Here are 7 crystals of three elements. The columns show densities of states near the Fermi level. These are calculated values. The method is LDA, and the program is CP2K 2026.2. A separate method was used for the structures. They were relaxed with PBE first. The atomic mass values are not results of the calculations. They follow from the composition in the formula.

```
crystal           DOS within 0.2 eV of the Fermi level (states/eV per atom)  mean atomic mass (u)
Cu3Ag3Sn2 (P4mm)                                                      0.296                    94
Ni4SiGe3 (Pm)                                                         0.323                    60
CuAgSn (I4/mmm)                                                       0.336                    97
MnGaGe (P4/nmm)                                                       0.473                    66
Al2CoNi (P4/mmm)                                                      0.522                    43
V2AlC (P6_3/mmc)                                                      0.574                    35
CaMnSi (P4/nmm)                                                       0.696                    41
```

Among these crystals, CaMnSi has the highest density of states near the Fermi level. Cu3Ag3Sn2 has the lowest one. The mean atomic mass and the density of states near the Fermi level tend to move in opposite directions. A higher mean atomic mass usually comes with a lower density of states near the Fermi level. An exception is CuAgSn compared with Cu3Ag3Sn2. Its mean atomic mass is higher: 97 u versus 94 u. Its density of states near the Fermi level is higher: 0.336 states/eV per atom versus 0.296 states/eV per atom.